This table holds calculated values for 9 crystals that contain iron. It gives their net spin moment per atom, density and volume per atom. PBEsol in VASP was used.

| crystal | structure | net moment per atom (μB) | density (g/cm³) | volume per atom (Å³) |
|---|---|---|---|---|
| TaFeSi2Pb2 | C2/m | 0.36 | 10.66 | 18.37 |
| DyFePd4 | P-6m2 | 1.37 | 10.50 | 16.97 |
| FeCoNi3Pd3 | P-4m2 | 1.00 | 10.35 | 12.24 |
| AlFe2Bi3O9 | Cmmm | 0.40 | 9.19 | 10.96 |
| Fe8PbSbAs2 | I4mm | 1.42 | 8.99 | 14.25 |
| Fe2Ni3 | C2/m | 1.40 | 8.92 | 10.72 |
| Zn2CrFe | P4/mmm | 1.26 | 7.76 | 12.76 |
| Fe2P | Pnma | 0.50 | 7.56 | 10.45 |
| FeAl2O4 | spinel | 0.00 | 4.30 | 9.59 |

Crystals with a larger volume per atom mostly have a higher density. Fe8PbSbAs2 is an exception. Its volume per atom is larger than that of FeCoNi3Pd3 (14.25 Å³ against 12.24 Å³). But its density is lower: 8.99 g/cm³ against 10.35 g/cm³.

Divide the mean atomic mass by the volume per atom to get the density. For u and Å³, the factor 1.6605 converts the result to g/cm³. The volume per atom is largest for TaFeSi2Pb2 (18.37 Å³) and smallest for FeAl2O4 (9.59 Å³).